Crystals of four elements: elastic constant C11, elastic constant C12, elastic constant C33 and maximum zone-centre phonon frequency without LO shift

The table below lists the elastic constant C11, elastic constant C12, elastic constant C33 and maximum zone-centre phonon frequency without LO shift of 7 crystals of four elements. All values were calculated with PET-OMat-S in UPET 0.3.1.

| crystal | C11 (GPa) | C12 (GPa) | C33 (GPa) | max. phonon at Γ, no LO shift (cm⁻¹) |
|---|---|---|---|---|
| Al3In3PN5 (P3m1) | 188 | 84.2 | 241.1 | 711 |
| MnPbPF (P4/nmm) | 84 | 366.1 | 1528.4 | 587 |
| LuScAl2O6 (P-3m1) | 290 | 128.2 | 281.7 | 785 |
| MgGa2AgGe2 (P3m1) | 55 | 85.9 | 53.5 | 191 |
| Ni4CuAuSn2 (R-3m) | 228 | 119.9 | 228.7 | 210 |
| TiNb3Al2Ru6 (P-3m1) | 352 | 148.0 | 348.9 | 299 |
| Cu2Ru2SbAs (P4mm) | 192 | 76.3 | 223.0 | 242 |

At the top end, the elastic constant C33 of MnPbPF was 1528.4 GPa. At the bottom end was MgGa2AgGe2, with an elastic constant C33 of 53.5 GPa. When the crystals were compared, those with a higher elastic constant C33 mostly also had a higher elastic constant C12. This did not hold for Al3In3PN5 and MgGa2AgGe2. The elastic constant C33 of Al3In3PN5 was higher, 241.1 GPa against 53.5 GPa, yet its elastic constant C12 was lower, 84.2 GPa against 85.9 GPa.